Shear modulus and elastic constant C11 of crystals of space group I-42m

The following table contains calculated shear modulus and elastic constant C11 for 18 crystals of space group I-42m. The calculations used PBEsol as implemented in VASP.

| crystal | shear modulus (GPa) | C11 (GPa) |
|---|---|---|
| Al4CSN2 | 88.98 | 233 |
| ZnGa2SiAs4 | 43.61 | 113 |
| GaAl3As4 | 40.19 | 108 |
| Li3VO4 | 35.81 | 102 |
| AlIn3P4 | 35.28 | 102 |
| Al4Sb3As | 30.86 | 86 |
| AlIn3As4 | 29.50 | 86 |
| In2CdSiAs4 | 29.00 | 89 |
| In4BiP3 | 25.94 | 79 |
| SrLi2GeS4 | 24.78 | 88 |
| Li3BiO4 | 24.36 | 72 |
| AlIn3Sb4 | 22.40 | 65 |
| In4GeSb2Te | 19.79 | 59 |
| Mg2AlCuSe4 | 19.58 | 73 |
| TiCdCu2S4 | 17.86 | 101 |
| Au2HgSiTe4 | 15.74 | 69 |
| LiMg2AlSe4 | 15.74 | 57 |
| TlAgHg2Te4 | 13.36 | 51 |

In general, the elastic constant C11 is higher where the shear modulus is higher. Although In4BiP3 has a higher shear modulus than TiCdCu2S4 (25.94 GPa and 17.86 GPa), its elastic constant C11 of 79 GPa is lower than the 101 GPa of TiCdCu2S4. Al4CSN2 has the highest shear modulus in the table, 88.98 GPa. The lowest value, 13.36 GPa, belongs to TlAgHg2Te4. Among the crystals, the 3 that contain sulfur average 43.87 GPa in shear modulus, against 26.74 GPa for the remainder.